**Results for point defects in crystals that contain bismuth: maximum shift of a host atom and density of states near the Fermi level**

The following table presents the maximum shift of a host atom and density of states near the Fermi level of 8 point defects in crystals that contain bismuth, as calculated with PBE using Quantum ESPRESSO.

```
crystal	crystal structure	defect	max. shift of a host atom (Å)	DOS within 0.4 eV of the Fermi level (states/eV per atom)
YBi	rock salt	Y vacancy, cell of 31 atoms	0.058	0.29
PdBi	NiAs type	Pd vacancy, cell of 31 atoms	0.061	0.52
Li5Bi	R32	Bi vacancy, cell of 23 atoms	0.062	0.42
La4BiSb	I4mm	Sb vacancy, cell of 29 atoms	0.069	1.34
NaBi	P4/mmm	Bi vacancy, cell of 31 atoms	0.078	0.41
Au2Bi	cubic Laves	Bi vacancy, cell of 23 atoms	0.117	0.34
In5Bi	R-3m	In vacancy (10-fold site), cell of 23 atoms	0.211	0.45
Ti4GaBiC2	P-6m2	Bi vacancy, cell of 31 atoms	0.790	0.49
```

Among the crystals in the table, the Sb vacancy in La4BiSb has the highest density of states near the Fermi level, at 1.34 states/eV per atom, and the Y vacancy in YBi has the lowest density of states near the Fermi level, at 0.29 states/eV per atom. Within this table, the maximum shift of a host atom and the density of states near the Fermi level show no clear relation to each other.